Change in volume per atom, gap between filled and empty levels, maximum atomic spin moment and substitution energy for a set of point defects in crystals that contain bismuth

Calculations with HSE06 in the unnamed plane-wave code gave the change in volume per atom, gap between filled and empty levels, maximum atomic spin moment and substitution energy of 9 point defects in crystals that contain bismuth, which are listed in the table.

```
crystal,crystal structure,defect,change in volume (%),gap between filled and empty levels (eV),max. spin moment of an atom (μB),substitution energy (eV)
BiFeO3,R3c,"Cr-doped, cell of 40 atoms",-2.951,3.278,4.1,-1.476
InBiO3,R3c,"Ti-doped, cell of 40 atoms",-3.796,2.507,0.8,-3.678
MoBi6O12,R-3,"Ge-doped, cell of 57 atoms",0.737,1.920,0.5,-0.765
TiBi2O5,Cmc2_1,"P-doped, cell of 32 atoms",4.126,1.505,0.5,5.492
BiVO4,I4_1/amd,"P-doped, cell of 36 atoms",8.905,1.901,0.5,5.470
Ti4Bi2O11,C2/m,"P-doped, cell of 34 atoms",6.048,1.205,0.3,6.924
TaBiO4,P-1,"Ge-doped, cell of 24 atoms",-0.456,1.980,0.2,1.307
SrAgBiSe3,P2_1/m,"Sn-doped, cell of 24 atoms",-0.731,0.284,0.2,0.503
Al4Bi2O9,Pbam,"Ge-doped, cell of 30 atoms",-1.046,1.975,0.2,0.406
```

Where the substitution energy was higher, the change in volume per atom was mostly larger too. Not every pair followed it. Sn-doped SrAgBiSe3 had a higher substitution energy than Ge-doped MoBi6O12 (0.503 eV against −0.765 eV), but a change in volume per atom of −0.731 %, which was smaller than the 0.737 % of Ge-doped MoBi6O12. The change in volume per atom ranged from −3.796 % for Ti-doped InBiO3 to 8.905 % for P-doped BiVO4. Only neutral defects were considered, and each energy assumes that atoms were exchanged with the pure elements.